Computed density, mean nearest-neighbour distance and formation energy across crystals of space group I4_1/amd

Calculations with SevenNet-l3i5 in SevenNet give the density, mean nearest-neighbour distance and formation energy of 11 crystals of space group I4_1/amd, collected in the table below. The column for mean atomic mass is the exception here: it is read off the formula, not computed.

```json
[
  {"crystal": "TiAl2", "density (g/cm³)": 3.5, "mean nearest-neighbour distance (Å)": 2.75, "mean atomic mass (u)": 34, "formation energy (eV/atom)": -0.467},
  {"crystal": "ScPO4", "density (g/cm³)": 3.6, "mean nearest-neighbour distance (Å)": 1.66, "mean atomic mass (u)": 23, "formation energy (eV/atom)": -2.896},
  {"crystal": "LiInS2", "density (g/cm³)": 4.0, "mean nearest-neighbour distance (Å)": 2.60, "mean atomic mass (u)": 46, "formation energy (eV/atom)": -0.856},
  {"crystal": "ScAsO4", "density (g/cm³)": 4.2, "mean nearest-neighbour distance (Å)": 1.79, "mean atomic mass (u)": 31, "formation energy (eV/atom)": -2.226},
  {"crystal": "PdS2", "density (g/cm³)": 4.3, "mean nearest-neighbour distance (Å)": 2.30, "mean atomic mass (u)": 57, "formation energy (eV/atom)": 0.018},
  {"crystal": "YAsO4", "density (g/cm³)": 4.6, "mean nearest-neighbour distance (Å)": 1.82, "mean atomic mass (u)": 38, "formation energy (eV/atom)": -2.365},
  {"crystal": "LaNO4", "density (g/cm³)": 4.8, "mean nearest-neighbour distance (Å)": 1.57, "mean atomic mass (u)": 36, "formation energy (eV/atom)": -1.454},
  {"crystal": "LiInSe2", "density (g/cm³)": 5.1, "mean nearest-neighbour distance (Å)": 2.73, "mean atomic mass (u)": 70, "formation energy (eV/atom)": -0.770},
  {"crystal": "SrCu2O2", "density (g/cm³)": 5.4, "mean nearest-neighbour distance (Å)": 1.98, "mean atomic mass (u)": 49, "formation energy (eV/atom)": -1.388},
  {"crystal": "LiInO2", "density (g/cm³)": 5.6, "mean nearest-neighbour distance (Å)": 2.20, "mean atomic mass (u)": 38, "formation energy (eV/atom)": -1.721},
  {"crystal": "PdO2", "density (g/cm³)": 6.1, "mean nearest-neighbour distance (Å)": 2.01, "mean atomic mass (u)": 46, "formation energy (eV/atom)": -0.109}
]
```

Where the formation energy is higher, the mean nearest-neighbour distance is mostly larger too. Not every pair fits. With a formation energy of -1.454 eV/atom, LaNO4 is ahead of YAsO4 at -2.365 eV/atom, but its mean nearest-neighbour distance of 1.57 Å is smaller than the 1.82 Å of YAsO4. Looking at mean nearest-neighbour distance alone, TiAl2 leads with 2.75 Å, and LaNO4 trails with 1.57 Å. Along LiInO2 2.20 Å, LiInS2 2.60 Å, LiInSe2 2.73 Å, with a single element moving down its group, the mean nearest-neighbour distance goes up without a break.